**Mean nearest-neighbour distance, density and band gap of crystals that contain sulfur**

The table lists the mean nearest-neighbour distance, density and band gap of 18 crystals that contain sulfur, calculated with r2SCAN in VASP. The calculations do not produce the mean atomic mass. The formula determines it. These calculations do not establish that every crystal here can be made. Some exist only on paper.

| crystal | mean atomic mass (u) | mean nearest-neighbour distance (Å) | density (g/cm³) | band gap (eV) |
|---|---|---|---|---|
| Na4SeS5 (Cm) | 33.12 | 2.459 | 2.550 | 1.3 |
| LaScB2S6 (R-3) | 39.78 | 2.002 | 2.997 | 2.3 |
| Zr2Ti2SeS7 (Cm) | 48.46 | 2.441 | 3.627 | 0.3 |
| ZrSiS4 (R-3m) | 41.26 | 2.450 | 3.855 | 0.0 |
| CoCu2S4 (Imma) | 44.89 | 2.256 | 4.750 | 0.0 |
| MgCu5Se3S3 (P3m1) | 56.26 | 2.283 | 4.782 | 0.0 |
| Cd4SeS3 (Amm2) | 78.10 | 2.560 | 4.933 | 1.3 |
| KNaAg4S3 (Cm) | 65.53 | 2.630 | 5.018 | 0.2 |
| ZnCu2GeSe2S2 (C2) | 60.90 | 2.309 | 5.038 | 0.4 |
| Cd4TeSeS2 (I-4) | 90.04 | 2.603 | 5.242 | 1.2 |
| SrAg2SnS4 (C2/m) | 68.79 | 2.672 | 5.276 | 0.0 |
| Sn5Te2S3 (I4/mmm) | 94.49 | 2.887 | 5.671 | 0.0 |
| PdSeS (P2_13) | 72.48 | 2.320 | 6.410 | 0.0 |
| Cd4TeSeS2 (Pmmm) | 90.04 | 2.801 | 6.467 | 0.0 |
| InAuS2 (I-42d) | 93.98 | 2.498 | 6.470 | 0.0 |
| Sn2Pb3Se3S2 (Cm) | 116.01 | 2.847 | 6.895 | 0.4 |
| KAu3S2 (C2/m) | 115.69 | 2.467 | 7.290 | 1.5 |
| Pb4TeSe2S (P4/mmm) | 143.30 | 3.032 | 7.872 | 0.4 |

Pb4TeSe2S tops the table in density with 7.872 g/cm³. Na4SeS5 sits at the bottom with 2.550 g/cm³. The density and the mean atomic mass mostly increase together across the table.

PdSeS and Cd4TeSeS2 (I-4) go the other way. PdSeS has the higher density, 6.410 g/cm³ against 5.242 g/cm³, and still its mean atomic mass is lower, 72.48 u against 90.04 u. The atoms of Cd4TeSeS2 (I-4) are heavier than those of PdSeS, yet Cd4TeSeS2 (I-4) has the lower density. Its volume per atom of 28.52 Å³ against 18.78 Å³ for PdSeS explains this, because density is mean atomic mass over volume per atom. We see a further exception in ZnCu2GeSe2S2 versus Cd4SeS3. The density of ZnCu2GeSe2S2 is higher (5.038 g/cm³ against 4.933 g/cm³ for Cd4SeS3), and still the mean atomic mass of ZnCu2GeSe2S2 is lower, at 60.90 u against 78.10 u. Averaged over the 4 crystals that contain tellurium, the density is 6.313 g/cm³. The other crystals average 4.992 g/cm³.